## Computed substitution energy, change in volume per atom and distance to the site's neighbours of point defects in crystals that contain titanium

The table lists 14 point defects in crystals that contain titanium with their substitution energy, change in volume per atom and distance to the site's neighbours. All values were calculated with PBE in VASP.

```
crystal    crystal structure                      defect  substitution energy (eV)  change in volume (%)  mean distance to neighbours (Å)
HfTi4N5                 C2/m   O-doped, cell of 30 atoms                     -1.61                   0.3                             2.27
TiTaNi4                F-43m  Zr-doped, cell of 24 atoms                     -0.08                   1.6                             2.88
TiTaNbC3                P3m1  Hf-doped, cell of 24 atoms                     -0.06                   1.8                             2.26
ScTiN2                  Pmmn  Zr-doped, cell of 32 atoms                     -0.01                   1.8                             2.22
Ti8C5                   R-3m  Sc-doped, cell of 26 atoms                      0.44                   1.4                             2.25
Ti6Sn2B                P-62m  Al-doped, cell of 27 atoms                      0.45                  -1.2                             2.81
TiSiC2                  P3m1  Zr-doped, cell of 32 atoms                      0.47                   1.6                             2.13
HfTiSi2               P2_1/m  As-doped, cell of 32 atoms                      0.48                   0.4                             2.68
TiCrAlC               P6_3mc  Zr-doped, cell of 32 atoms                      0.70                   1.8                             2.22
Ti2RuRe              Heusler   W-doped, cell of 32 atoms                      1.11                   0.4                             2.71
TiSiO4                  Cmmm  Nb-doped, cell of 24 atoms                      1.28                   1.7                             1.99
TiN                rock salt  Nb-doped, cell of 32 atoms                      1.48                   0.9                             2.17
ZrHfTi2N4               P2/m  Na-doped, cell of 32 atoms                      2.31                  -0.3                             2.30
TiO2                P4_2/mnm   P-doped, cell of 24 atoms                      6.61                  10.7                             2.42
```

The table gives no sign of a clear link between the substitution energy and the distance to the site's neighbours.